## Potassium-doped crystals: calculated maximum gap near the Fermi level and change in volume per atom

Listed below are 9 potassium-doped crystals with their maximum gap near the Fermi level and change in volume per atom, all calculated with r2SCAN using VASP.

```
crystal,crystal structure,defect,max. gap near the Fermi level (eV),change in volume (%)
AgAuF4,I4/mcm,"K-doped, cell of 24 atoms",1.28,3.4
Ca5P8,C2/m,"K-doped, cell of 26 atoms",1.45,2.0
BaCu2O2,I4_1/amd,"K-doped, cell of 30 atoms",2.05,0.1
Cs2AgBiCl6,Fm-3m,"K-doped, cell of 40 atoms",2.24,2.6
Rb2ZnNiCl6,P-3m1,"K-doped, cell of 30 atoms",2.45,-0.7
Rb2NaFeF6,Fm-3m,"K-doped, cell of 40 atoms",2.72,-0.7
Ba2CaWO6,I4/m,"K-doped, cell of 30 atoms",3.27,0.2
CsCl,rock salt,"K-doped, cell of 32 atoms",5.45,-1.7
BaF2,fluorite,"K-doped, cell of 24 atoms",7.48,0.0
```

Crystals with a larger change in volume per atom tend to have a smaller maximum gap near the Fermi level. K-doped Ba2CaWO6 has a larger change in volume per atom than K-doped Rb2ZnNiCl6, 0.2 % against -0.7 %. Its maximum gap near the Fermi level is nevertheless larger, 3.27 eV against 2.45 eV.